# Results for crystals of space group P4/mmm that contain oxygen: maximum zone-centre phonon frequency without LO shift, minimum optical phonon frequency and density

Scope: 10 crystals of space group P4/mmm that contain oxygen. Quantities: maximum zone-centre phonon frequency without LO shift, minimum optical phonon frequency and density. Method: MACE-MPA-0, run in MACE 0.3.16. Mean atomic mass is derived from the formula, not from the calculations.

| crystal | mean atomic mass (u) | max. phonon at Γ, no LO shift (cm⁻¹) | min. optical phonon at Γ (cm⁻¹) | density (g/cm³) |
|---|---|---|---|---|
| Cd2AgH3O | 50.24 | 753 | -296.1 | 6.27 |
| Sc2AlRuO6 | 31.40 | 912 | -230.0 | 4.74 |
| Y2TiMnO6 | 37.66 | 694 | -154.2 | 5.27 |
| In3IO4 | 66.92 | 570 | -84.9 | 6.62 |
| CaNbSO2 | 39.41 | 490 | -182.7 | 4.06 |
| GdBi2ClO4 | 84.33 | 511 | 54.6 | 7.95 |
| BaGa2SnO6 | 49.15 | 678 | -170.2 | 6.67 |
| Ba3Ti2SnO9 | 51.36 | 653 | -259.5 | 6.28 |
| ZrHfSn2O6 | 60.31 | 745 | -175.1 | 6.93 |
| BaSiSO2 | 45.89 | 367 | -502.8 | 5.06 |

For these crystals, the mean atomic mass is not a useful indicator of the maximum zone-centre phonon frequency without LO shift. The maximum zone-centre phonon frequency without LO shift is highest for Sc2AlRuO6, at 912 cm⁻¹, and lowest for BaSiSO2, at 367 cm⁻¹. Phonon frequencies listed as negative are imaginary. A structure with any such frequency is not stable in this form.